## Density and band gap of crystals that contain bismuth

We calculated the density and band gap for 14 crystals that contain bismuth, using r2SCAN+D3(BJ) in VASP 6.6.1, and collected the results in the table that follows. We didn't calculate the mean atomic mass. You can read it off the chemical formula.

| crystal | density (g/cm³) | band gap (eV) | mean atomic mass (u) |
|---|---|---|---|
| SrBi2S6 (P-31m) | 4.67 | 0.2 | 77.5 |
| AgBiCl2O (Cmcm) | 6.42 | 1.6 | 80.7 |
| SiGeBi2Cl2 (Pmm2) | 5.33 | 0.0 | 98.3 |
| TaBiC2 (P6_3mc) | 8.99 | 1.0 | 103.5 |
| Bi2Sb2Te3S3 (Cm) | 6.48 | 0.5 | 114.0 |
| Bi2TeS2 (R-3m) | 7.01 | 1.5 | 121.9 |
| BiSbTeSe2 (P2/m) | 6.86 | 0.7 | 123.3 |
| BiSb2AsTe5Se (Cm) | 6.59 | 0.4 | 124.4 |
| Bi4Te3Se3 (R3m) | 7.59 | 0.5 | 145.6 |
| BiTe2 (C2/m) | 7.32 | 0.5 | 154.7 |
| ZnBi2 (P6/mmm) | 9.56 | 0.0 | 161.1 |
| Bi8Te9 (R-3m) | 7.88 | 0.0 | 165.9 |
| RbBi2 (cubic Laves) | 7.63 | 0.0 | 167.8 |
| TlBi2 (P6/mmm) | 10.96 | 0.0 | 207.4 |

Of all the crystals here, the density is highest for TlBi2 (10.96 g/cm³) and lowest for SrBi2S6 (4.67 g/cm³). The mean atomic mass and the density go the same way on the whole, in that the higher the one, the higher the other, as a rule rather than without fail. The tendency does not hold for every pair. BiSb2AsTe5Se has the higher mean atomic mass (124.4 u against 103.5 u for TaBiC2), yet its density of 6.59 g/cm³ is lower than that of TaBiC2, at 8.99 g/cm³. BiSb2AsTe5Se is less dense than TaBiC2 even though its atoms are heavier, and the reason is that they take up more room, with a volume per atom of 31.34 Å³ against 19.11 Å³. Another exception shows up when you put RbBi2 next to ZnBi2. The mean atomic mass of RbBi2 is higher, 167.8 u to 161.1 u, while its density is lower, 7.63 g/cm³ to 9.56 g/cm³. What makes RbBi2 less dense than ZnBi2, despite its heavier atoms, is how much space each atom takes, which is 36.51 Å³ as opposed to 27.99 Å³. Of the crystals here, 3 contain sulfur. Their mean density is 6.05 g/cm³, against 7.74 g/cm³ for the others.